Computed density of states near the Fermi level, lattice parameter a and Fermi velocity of crystals with the Heusler structure

Gathered in the table are 8 crystals with the Heusler structure, together with their density of states near the Fermi level, lattice parameter a and Fermi velocity as calculated with Quantum ESPRESSO using PBEsol.

```
crystal,DOS within 0.2 eV of the Fermi level (states/eV per atom),a (Å),mean Fermi velocity (×10⁵ m/s)
MgZnCd2,0.313,6.71,14.1
CaZn2Ag,0.497,6.63,6.5
NiAg2Sn,0.496,6.38,6.5
InNi2Ag,0.586,6.07,5.5
TiInNi2,0.860,6.03,2.9
Al2NiRh,0.599,5.86,4.9
Ni2OsSi,1.052,5.72,2.1
LiCo2Ge,0.586,5.52,3.8
```

On the whole, the lattice parameter a and the Fermi velocity rise together: where the lattice parameter a is larger, the Fermi velocity is usually higher too. A counterexample is provided by TiInNi2, whose lattice parameter a is larger than that of Al2NiRh (6.03 Å against 5.86 Å) while its Fermi velocity is lower (2.9 ×10⁵ m/s against 4.9 ×10⁵ m/s). LiCo2Ge has the smallest lattice parameter a in the table, 5.52 Å, whereas that of MgZnCd2, 6.71 Å, is the largest.